Crystals of the WC type, calculated lattice parameter a and density of states near the Fermi level

Below are lattice parameter a and density of states near the Fermi level of 8 crystals of the WC type. All values were calculated with LDA in SIESTA 5.4.2.

```
crystal   a (Å)  DOS within 0.2 eV of the Fermi level (states/eV per atom)
ZrSe     3.5153                                                       0.10
HfSe     3.4409                                                       0.07
TiSe     3.3596                                                       0.21
VSe      3.2723                                                       0.87
MgCd     3.1451                                                       0.29
NbN      2.9256                                                       0.12
AlCu     2.7112                                                       0.22
CoCu     2.4285                                                       1.16
```

The largest lattice parameter a belongs to ZrSe (3.5153 Å), the smallest lattice parameter a to CoCu (2.4285 Å). On the whole, density of states near the Fermi level runs against lattice parameter a: the larger the lattice parameter a, the lower the density of states near the Fermi level, with exceptions. One exception: the lattice parameter a of VSe is larger than that of NbN, 3.2723 Å against 2.9256 Å, yet its density of states near the Fermi level, 0.87 states/eV per atom, is higher than 0.12 states/eV per atom. For the 4 crystals that contain selenium, mean lattice parameter a is 3.3970 Å. For all others it is 2.8026 Å. Lattice parameter a is not monotonic down the group (TiSe 3.3596 Å, ZrSe 3.5153 Å, HfSe 3.4409 Å).